For 9 crystals of space group P4mm, the table lists static permittivity, mean nearest-neighbour distance and birefringence. These are calculated values, obtained with PBEsol in the unnamed code.

```
crystal      static relative permittivity  mean nearest-neighbour distance (Å)  birefringence, extraordinary less ordinary index
LiNbO3                               39.9                               1.9233                                            -0.170
CsNbO3                               30.9                               2.1050                                            -0.290
RbNbO3                               29.9                               2.0788                                            -0.350
Th2BrN2Cl                            22.1                               2.6346                                            -0.171
Ac2BrClO2                            13.8                               2.7342                                            -0.031
BaSrCu2S2F2                          13.5                               2.4291                                            -0.418
Sr2Li2SeSF2                          10.7                               2.4601                                            -0.116
Ba2IBrF2                              9.6                               2.9077                                            -0.042
Ba2IClF2                              9.1                               2.8682                                            -0.046
```

In most cases a larger mean nearest-neighbour distance goes with a higher birefringence, although there are exceptions. BaSrCu2S2F2 has a larger mean nearest-neighbour distance than LiNbO3 (2.4291 Å against 1.9233 Å), but its birefringence, -0.418, is lower than that of LiNbO3, -0.170.